The following values of ionisation energy, electron affinity and minimum direct gap were obtained from HSE06@PBE calculations in GPAW for 13 films that contain bismuth. All calculations use crystal structures that had previously been relaxed with PBEsol.

| crystal | crystal structure | film | ionisation energy (eV) | electron affinity (eV) | minimum direct gap (eV) |
|---|---|---|---|---|---|
| CsBiF6(11-20) | – | 8 Å, F at the surface | 11.55 | 5.977 | 5.58 |
| BiF3(010) | Pnma | 10.8 Å | 9.42 | 3.354 | 6.15 |
| SrBiSbO6(11-20) | P312 | 10.9 Å | 8.39 | 5.628 | 2.77 |
| BiSI(010) | Pnma | 6.2 Å | 6.02 | 3.856 | 2.27 |
| AgBi2S3Br(010) | P2_1/m | 10.0 Å | 5.98 | 3.934 | 2.13 |
| Bi2O3(010) | P2_1/c | 12.1 Å | 5.86 | 2.669 | 3.43 |
| Bi2SeO2(101) | I4/mmm | 3.7 Å | 5.61 | 3.173 | 2.80 |
| LiBiTeSe(100) | Pmn2_1 | 4.5 Å | 5.20 | 3.401 | 1.82 |
| Cd4BiPCl2(11-20) | – | 9 Å, Bi at the surface | 5.13 | 3.778 | 1.35 |
| KBiS2(11-20) | R-3m | 8.2 Å | 4.87 | 2.163 | 2.74 |
| Al3BiAs2(100) | I-4m2 | 10.4 Å | 4.85 | 4.198 | 1.36 |
| TlBiTeSe(11-20) | R3m | 8.7 Å | 4.81 | 3.527 | 1.51 |
| In5Bi2Sb3(110) | – | 12 Å, Bi at the surface | 4.40 | 3.435 | 0.96 |

The minimum direct gap ranges from 0.96 eV for In5Bi2Sb3(110) to 6.15 eV for BiF3(010). Crystals with a higher ionisation energy tend to have a larger minimum direct gap as well. An exception is found in BiSI(010) and Bi2SeO2(101): although the ionisation energy of BiSI(010) is higher (6.02 eV against 5.61 eV), its minimum direct gap is smaller than that of Bi2SeO2(101) (2.27 eV against 2.80 eV).